## Films with (11-20) faces, calculated mean nearest-neighbour distance and surface energy

Below are mean nearest-neighbour distance and surface energy of 8 films with (11-20) faces. All values were calculated with PET-MAD-S 1.6 in UPET.

| crystal | crystal structure | film | mean nearest-neighbour distance (Å) | surface energy (J/m²) |
|---|---|---|---|---|
| MgCdS2(11-20) | P3m1 | 4.1 Å | 2.39 | 0.5 |
| Sb(11-20) | R-3m | 6.6 Å | 2.80 | 0.6 |
| Mg4GaBi(11-20) | R-3m | 7.0 Å | 2.75 | 0.7 |
| SrSi2(11-20) | R-3m | 3.9 Å | 2.52 | 0.8 |
| ZnGeN2(11-20) | R3m | 4.8 Å | 1.82 | 1.5 |
| HfMoN2(11-20) | P-6m2 | 5.9 Å | 2.09 | 2.5 |
| Sc3InN4(11-20) | R-3m | 4.8 Å | 2.15 | 2.9 |
| TiWCN(11-20) | P3m1 | 7.2 Å | 2.08 | 3.4 |

TiWCN(11-20) has the highest surface energy in the table, 3.4 J/m², and MgCdS2(11-20) the lowest, 0.5 J/m². Where the mean nearest-neighbour distance is larger, the surface energy is usually lower.

Mg4GaBi(11-20) does not fit this trend. Its mean nearest-neighbour distance is larger than that of MgCdS2(11-20) (2.75 Å against 2.39 Å), yet its surface energy is higher (0.7 J/m² against 0.5 J/m²). Split by whether they contain nitrogen, the crystals give mean surface energy values of 2.6 J/m² (4 crystals) and 0.7 J/m² (the rest).